### Comparing crystals of three elements by density, Young's modulus and heat capacity at 300 K

Here are 13 crystals of three elements with their density, Young's modulus and heat capacity at 300 K. Every value comes from a PET-OMAD-S calculation run in UPET 0.3.1.

```
crystal,structure,density (g/cm³),Young's modulus (GPa),isobaric heat capacity at 300 K (J/(K·mol of atoms))
K2BrCl,P4/mmm,2.442,22.1,26
Ba2PCl,R-3m,4.141,40.1,25
Ba3SrTe4,Pm-3m,5.170,43.2,25
CaCdF4,P4/mmm,4.801,91.4,23
In2PN,P-4m2,5.691,103.0,22
TiGaNi2,Heusler,7.950,137.2,24
Be4SeS3,P-43m,2.958,145.7,19
Sr3CaO4,Pm-3m,4.741,150.9,23
LaRh3B,Pm-3m,10.004,157.3,23
TaNbNi2,P4/mmm,11.725,177.0,24
Ti2FeRe,P4/mmm,10.259,210.4,23
Al4RuOs3,Im-3m,12.128,280.6,22
Ti3GaN4,Pm-3m,5.970,457.2,19
```

The density generally follows the Young's modulus. Crystals with a higher Young's modulus mostly show a higher density, even if not all of them do. The trend does not hold for Be4SeS3 and Ba3SrTe4. With 145.7 GPa against 43.2 GPa, Be4SeS3 is the one whose Young's modulus is higher, but its density is lower (2.958 g/cm³ against 5.170 g/cm³).

On average, the Young's modulus is 268.3 GPa for the 3 crystals that contain titanium and 121.1 GPa for the others. Ti3GaN4 has the highest Young's modulus in the table, at 457.2 GPa, and K2BrCl the lowest, at 22.1 GPa.